The mean nearest-neighbour distance and density below are computed values. We got them with PBEsol in VASP, for 9 crystals that contain platinum. One column doesn't come from the calculations: the mean atomic mass. You get that from the formula.

```
crystal,mean atomic mass (u),mean nearest-neighbour distance (Å),density (g/cm³)
PdPt2IrSi4 (Pm),100.14,2.4078,11.4
AgPt2AsO4 (Immm),79.62,1.9676,10.6
Co2NiPt3 (Cmmm),126.97,2.5957,16.3
LaGaPt (P-62m),134.57,2.8242,10.7
PtBiSb (R3),175.27,2.7054,12.2
AlCu2Pt (R3m),87.29,2.4874,11.2
CaAgPt4 (Cmmm),154.71,2.6780,13.7
Cd7Pt3 (Im-3m),137.21,2.7532,11.0
Co2PdPtO4 (C2/m),60.42,1.9093,10.0
```

Put the mean atomic mass next to the mean nearest-neighbour distance. Mostly, when one goes up, so does the other. Here's an exception. The mean atomic mass of PtBiSb, 175.27 u, is higher than the 134.57 u of LaGaPt. Even so, the mean nearest-neighbour distance of PtBiSb is smaller: 2.7054 Å, where LaGaPt has 2.8242 Å. For the mean nearest-neighbour distance, the two ends are LaGaPt at 2.8242 Å and Co2PdPtO4 at 1.9093 Å.

One thing to keep in mind. These calculations do not tell us whether every one of these crystals can be made. Some exist only on paper.